### Table of volume per atom, density and elastic constant C12 for crystals of three elements

In this exercise we look at 18 crystals of three elements. Their volume per atom, density and elastic constant C12 were calculated with MEAM, using LAMMPS 22 Jul 2025, and are listed in the table.

| crystal | structure | volume per atom (Å³) | density (g/cm³) | C12 (GPa) |
|---|---|---|---|---|
| Mn2Co3Ni3 | P-4m2 | 11.26 | 8.53 | 149.6 |
| Fe2CoNi | P-6m2 | 11.44 | 8.32 | 155.8 |
| MnCoNi6 | R-3m | 11.18 | 8.65 | 165.9 |
| Fe2Co3Ni2 | I4mm | 11.26 | 8.55 | 96.9 |
| Fe4CoNi2 | R-3m | 11.61 | 8.17 | 137.9 |
| FeCo4Ni3 | P3m1 | 11.11 | 8.74 | 150.1 |
| FeCo2Ni | P4/mmm | 11.22 | 8.60 | 146.6 |
| Fe4Co3Ni | P4/mmm | 11.63 | 8.19 | 189.6 |
| Al5CoNi4 | P4/mmm | 11.90 | 5.98 | 81.0 |
| Mn4Co3Ni | P4/mmm | 11.44 | 8.26 | 197.3 |
| Fe7Co4Ni3 | P4/mmm | 11.58 | 8.22 | 190.5 |
| Mn3Co2Ni | P4/mmm | 11.45 | 8.25 | 204.9 |
| Mn2FeCo9 | P4/mmm | 11.22 | 8.59 | 165.2 |
| MnFeNi2 | P4mm | 11.56 | 8.19 | 81.3 |
| Fe9Co5Ni2 | P4/mmm | 11.60 | 8.19 | 188.6 |
| Mn2FeNi9 | P4/mmm | 11.27 | 8.52 | 143.8 |
| FeCo6Ni7 | P4/mmm | 11.19 | 8.70 | 257.0 |
| Fe2Co3Ni5 | P4/mmm | 11.32 | 8.54 | 237.9 |

The elastic constant C12 and the density show no clear relation in this table. Al5CoNi4 and MnFeNi2 have nearly the same elastic constant C12 (81.0 GPa and 81.3 GPa), but clearly different values of density: 5.98 g/cm³ and 8.19 g/cm³.